# Crystals that contain iridium, calculated longitudinal speed of sound and product of resistivity and mean free path

This table holds calculated longitudinal speed of sound and product of resistivity and mean free path for 11 crystals that contain iridium. The method is PBEsol, and the program is the unnamed code.

```
crystal           longitudinal speed of sound (km/s)  resistivity × mean free path (×10⁻¹⁶ Ω m²)
NbIrRu2 (P4/mmm)                                 6.2                                        5.62
IrRuWMo (Pmmm)                                   5.8                                        5.76
AgIr2W (P4/mmm)                                  4.6                                        6.17
Ag2PtIr (P4/mmm)                                 4.1                                        6.36
CuAgIrRu (P3m1)                                  5.0                                        7.29
Cu2RhIr (P3m1)                                   5.3                                        7.35
RhIrWMo (Pmmm)                                   5.9                                        7.75
CuIrW2 (Pmm2)                                    5.1                                        9.68
AlIrWMo (Pmmm)                                   5.4                                       11.97
Al3NiAgIr (P4mm)                                 5.3                                       14.68
AlGaIr2 (P4/mmm)                                 4.8                                       18.96
```

Product of resistivity and mean free path ranges from 5.62 ×10⁻¹⁶ Ω m² for NbIrRu2 to 18.96 ×10⁻¹⁶ Ω m² for AlGaIr2. The longitudinal speed of sound does not follow the product of resistivity and mean free path in any clear way. Some of these crystals exist only on paper, and calculations like these do not show which can be made.